Below are elastic constant C44 and transverse speed of sound of 16 crystals of space group I-4m2, calculated with PBEsol using GPAW. Mean atomic masses are from the formulas, not from the runs.

| crystal | C44 (GPa) | mean atomic mass (u) | transverse speed of sound (km/s) |
|---|---|---|---|
| MgHg2Te3 | 17.9 | 135 | 1.41 |
| Zn2HgTe2Se | 27.6 | 111 | 1.76 |
| AlIn2Sb3 | 30.6 | 104 | 2.11 |
| In3SbAs2 | 31.8 | 103 | 2.07 |
| AlIn2As3 | 39.9 | 80 | 2.45 |
| Ga2InAs3 | 44.3 | 80 | 2.52 |
| LuCoCuP2 | 95.7 | 72 | 3.02 |
| AlIn2AsN2 | 26.5 | 60 | 2.21 |
| Si2Sn | 53.0 | 58 | 3.31 |
| AlIn2P3 | 47.6 | 58 | 2.97 |
| KMnAgS2 | 6.1 | 53 | 1.81 |
| Al2InAsP2 | 50.5 | 51 | 3.23 |
| B3SbAs2 | 128.6 | 51 | 4.42 |
| Si5Sn | 60.3 | 43 | 3.94 |
| TiSnO4 | 31.0 | 38 | 3.05 |
| Al3AsP2 | 56.1 | 36 | 3.91 |

At 4.42 km/s, the transverse speed of sound of B3SbAs2 is the highest here. The transverse speed of sound of MgHg2Te3, 1.41 km/s, is the lowest. A higher elastic constant C44 usually goes with a higher transverse speed of sound. Ga2InAs3 breaks the pattern relative to TiSnO4, with a higher elastic constant C44 (44.3 GPa vs 31.0 GPa) but a lower transverse speed of sound (2.52 km/s vs 3.05 km/s). Another exception is LuCoCuP2 against Si2Sn. The elastic constant C44 of LuCoCuP2 is higher, 95.7 GPa against 53.0 GPa, but its transverse speed of sound of 3.02 km/s is lower than the 3.31 km/s of Si2Sn. In the series AlIn2P3 2.97 km/s, AlIn2As3 2.45 km/s, AlIn2Sb3 2.11 km/s, the transverse speed of sound decreases with every step down the group. Split the table: the 3 crystals that contain tin average 3.43 km/s in transverse speed of sound, the others 2.61 km/s.